## Overview of mean nearest-neighbour distance and ionisation energy in films with (001) faces

Calculated with LDA in GPAW 26.7.0, the mean nearest-neighbour distance and ionisation energy of 15 films with (001) faces are collected in the table below.

| crystal | crystal structure | film | mean nearest-neighbour distance (Å) | ionisation energy (eV) |
|---|---|---|---|---|
| LiBeAs(001) | P4/nmm | 12.1 Å | 2.41 | 3.4 |
| RbF(001) | rock salt | 13.7 Å | 2.71 | 6.1 |
| SiO2(001) | P4_12_12 | 6.9 Å | 1.58 | 8.1 |
| BaCO3(001) | Pnma | 17.8 Å | 1.56 | 4.4 |
| PbS(001) | – | 15 Å, Pb at the surface | 2.79 | 4.4 |
| LiBr(001) | rock salt | 16.2 Å | 2.61 | 6.7 |
| CuAgF4(001) | P2_1/c | 5.3 Å | 1.87 | 6.9 |
| SrS(001) | rock salt | 14.8 Å | 2.93 | 4.7 |
| HfWO4(001) | P2_1/c | 10.2 Å | 1.92 | 4.2 |
| MgO(001) | rock salt | 6.2 Å | 2.07 | 5.5 |
| YN(001) | – | 12 Å, Y at the surface | 2.33 | 3.5 |
| Fe3Se2S4(001) | – | 8 Å, Se at the surface | 2.15 | 5.0 |
| Fe3Te2S4(001) | – | 8 Å, Te at the surface | 2.18 | 4.6 |
| PdPtSe2S2(001) | P2_1/c | 8.4 Å | 2.26 | 5.0 |
| NaF(001) | rock salt | 4.5 Å | 2.25 | 7.2 |

The largest mean nearest-neighbour distance in the table belongs to SrS(001) (2.93 Å), the smallest to BaCO3(001) (1.56 Å). No clear relation between mean nearest-neighbour distance and ionisation energy can be seen in this table.